I ran PBE calculations in VASP for 9 crystals with the zinc-blende structure, and the table gives the static permittivity, band gap, lattice parameter a and effective electron mass that came out of them.

```
crystal	static relative permittivity	band gap (eV)	a (Å)	electron mass (mₑ)
TlCl	6.8	3.26	7.20	0.7
TlF	8.5	3.18	6.15	0.6
TlBr	6.7	2.95	7.50	0.7
TlI	6.5	2.66	7.94	0.7
ScN	13.4	2.42	4.89	0.8
AlP	10.4	1.63	5.51	0.3
GaN	11.0	1.54	4.55	0.1
AlAs	11.6	1.50	5.73	0.3
BAs	9.9	1.20	4.82	0.3
```

I find the highest static permittivity for ScN, 13.4, and the lowest for TlI, 6.5. On the whole, the lattice parameter a is smaller where the static permittivity is higher, though not in every case. The tendency does not hold for AlAs and BAs. The static permittivity of AlAs is 11.6 and that of BAs is 9.9, but the lattice parameter a of AlAs, 5.73 Å, is larger than the 4.82 Å of BAs. Band gaps calculated with PBE are usually smaller than measured ones.